Work function, maximum atomic spin moment and surface energy of films that contain iron

The table lists the work function, maximum atomic spin moment and surface energy of 7 films that contain iron, all calculated with LDA in the unnamed plane-wave code.

```
crystal           crystal structure   film  work function (eV)  max. spin moment of an atom (μB)  surface energy (J/m²)
TiFe2(10-10)               P6_3/mmc  7.9 Å                 4.3                             1.812                  3.238
Fe3CoB2(110)                   Fmm2  7.0 Å                 4.8                             2.288                  3.432
Li2FeNiO4(100)                I-4m2  3.9 Å                 4.8                             2.480                  0.859
NaFeO2(11-20)                  R-3m  4.3 Å                 3.6                             2.487                  1.338
FeCoNi(010)                    Imm2  8.7 Å                 5.1                             2.667                  3.063
FeCo2Pt(010)                   C2/m  7.7 Å                 4.9                             2.853                  2.791
Fe3CoNiPt(11-20)               P3m1  4.0 Å                 5.1                             2.916                  2.515
```

On the whole, the maximum atomic spin moment is larger where the work function is larger, although the rule is not strict. Fe3CoB2(110) and NaFeO2(11-20) provide a counterexample. The work function of Fe3CoB2(110) is larger (4.8 eV against 3.6 eV), but the maximum atomic spin moment of Fe3CoB2(110) is smaller (2.288 μB against 2.487 μB). Among these crystals, TiFe2(10-10) has the smallest maximum atomic spin moment, 1.812 μB, and Fe3CoNiPt(11-20) the largest, 2.916 μB. Among the crystals, 4 contain cobalt. Their maximum atomic spin moment averages 2.681 μB, while that of the others averages 2.260 μB.